Calculated elastic constant C13 and density of crystals that contain titanium

We calculated the elastic constant C13 and density of 10 crystals that contain titanium with PBE, using the unnamed code, and collected the results in the table below.

| crystal | C13 (GPa) | density (g/cm³) |
|---|---|---|
| Ti2MnCo (P4/mmm) | 97.7 | 6.638 |
| TiSn3S8 (R-3m) | 19.6 | 3.878 |
| TiNbC2 (P4/mmm) | 110.9 | 6.356 |
| HfTi4N5 (R-3m) | 169.9 | 7.276 |
| TiNbInC (P-6m2) | 82.7 | 7.173 |
| LiLaTi2O6 (P4/mmm) | 123.4 | 4.751 |
| TiO2 (P3_221) | 65.6 | 2.200 |
| Ti2CdGeO6 (R3) | 73.9 | 4.986 |
| TiZnCS (R3m) | 31.4 | 3.879 |
| HfTi2PbO6 (P4/mmm) | 147.5 | 8.130 |

Crystals with a higher elastic constant C13 tend to have a higher density as well, though not in every case. For LiLaTi2O6 against TiNbInC it works the other way: the higher elastic constant C13 belongs to LiLaTi2O6 (123.4 GPa against 82.7 GPa), but the density of LiLaTi2O6 is lower (4.751 g/cm³ against 7.173 g/cm³).